For 8 crystals of space group P1, Poisson's ratio, longitudinal speed of sound and formation energy were computed. The method was PBEsol, and the program was VASP. The table shows the results.

\begin{tabular}{lrrr}
\hline
crystal & Poisson's ratio & longitudinal speed of sound (km/s) & formation energy (eV/atom) \\
\hline
BPS3O & 0.180 & 5.99 & -0.7492 \\
TiGe3N4O2 & 0.241 & 5.90 & -0.9527 \\
Mg2AsP7 & 0.253 & 6.12 & -0.2968 \\
MgZnSi2S6 & 0.262 & 4.60 & -0.7882 \\
YScTa2O8 & 0.272 & 5.44 & -3.2862 \\
Ti2SiGeN4O2 & 0.310 & 6.82 & -1.5227 \\
YScSiGeO7 & 0.328 & 7.04 & -2.9905 \\
Ti3GeN4O2 & 0.350 & 6.41 & -1.5651 \\
\hline
\end{tabular}

Ti3GeN4O2 has the highest Poisson's ratio in the table, 0.350. The lowest Poisson's ratio belongs to BPS3O, with 0.180. Sorted by formation energy, the crystals show a mostly falling Poisson's ratio. A crystal with a higher formation energy usually has a lower Poisson's ratio. Ti3GeN4O2 and YScTa2O8 break the trend. The formation energy is higher for Ti3GeN4O2 (−1.5651 eV/atom) than for YScTa2O8 (−3.2862 eV/atom). The Poisson's ratio is higher for Ti3GeN4O2 (0.350) than for YScTa2O8 (0.272). For the 4 crystals that contain germanium, the Poisson's ratio averages 0.307. For the remaining crystals it averages 0.242.